Calculations with PBE+D3(BJ) in the unnamed code give the maximum zone-centre phonon frequency without LO shift, bulk modulus and Young's modulus shown here. The set holds 9 crystals that contain selenium.

| crystal | structure | max. phonon at Γ, no LO shift (cm⁻¹) | bulk modulus (GPa) | Young's modulus (GPa) |
|---|---|---|---|---|
| Sc2SeS2 | P-3m1 | 367.7 | 28 | 13.9 |
| HfSnSe2S2 | P2/m | 307.2 | 35 | 48.6 |
| Ga2SeS | P-3m1 | 334.5 | 33 | 50.1 |
| Zr2TeSeS2 | Pm | 305.3 | 33 | 55.3 |
| HfPt2Se6 | C2/m | 230.1 | 41 | 61.8 |
| Ti2Se3S | P3m1 | 360.6 | 43 | 76.3 |
| NbMoSe4 | Pmmn | 322.8 | 56 | 83.4 |
| Mo2TeSe3 | P-3m1 | 344.5 | 54 | 97.0 |
| MoTeSe | P-6m2 | 336.0 | 52 | 97.0 |

Maximum zone-centre phonon frequency without LO shift spans from 230.1 cm⁻¹ for HfPt2Se6 to 367.7 cm⁻¹ for Sc2SeS2. So Sc2SeS2 has the highest maximum zone-centre phonon frequency without LO shift and HfPt2Se6 the lowest maximum zone-centre phonon frequency without LO shift. In this table, Young's modulus and maximum zone-centre phonon frequency without LO shift show no clear relation.